**Volume per atom and maximum zone-centre phonon frequency without LO shift of crystals of space group Immm from calculation**

Using GPAW 26.7.0, we computed the volume per atom and maximum zone-centre phonon frequency without LO shift of 9 crystals of space group Immm at the PBEsol level. The results are listed in the table.

| crystal | volume per atom (Å³) | max. phonon at Γ, no LO shift (cm⁻¹) |
|---|---|---|
| LiC | 11.572 | 1888 |
| Y2Al3N5 | 11.015 | 734 |
| Sc2AlN3 | 10.291 | 626 |
| Sc2InN3 | 11.600 | 551 |
| YSc2N3 | 12.196 | 548 |
| Rh2Ru | 13.509 | 227 |
| SnPb2S3 | 24.882 | 209 |
| K3Na2Cl5 | 26.806 | 203 |
| K5Br2Cl3 | 31.958 | 167 |

Values of the maximum zone-centre phonon frequency without LO shift span the interval between 167 cm⁻¹, found for K5Br2Cl3, and 1888 cm⁻¹, found for LiC. For the majority of entries, a crystal whose volume per atom is larger than that of another has a lower maximum zone-centre phonon frequency without LO shift. For LiC and Sc2AlN3 the trend is reversed: LiC has the larger volume per atom of the two (11.572 Å³ against 10.291 Å³), while its maximum zone-centre phonon frequency without LO shift is higher (1888 cm⁻¹ against 626 cm⁻¹). LiC and Sc2InN3 have nearly the same volume per atom (11.572 Å³ and 11.600 Å³) but clearly different values of the maximum zone-centre phonon frequency without LO shift (1888 cm⁻¹ and 551 cm⁻¹).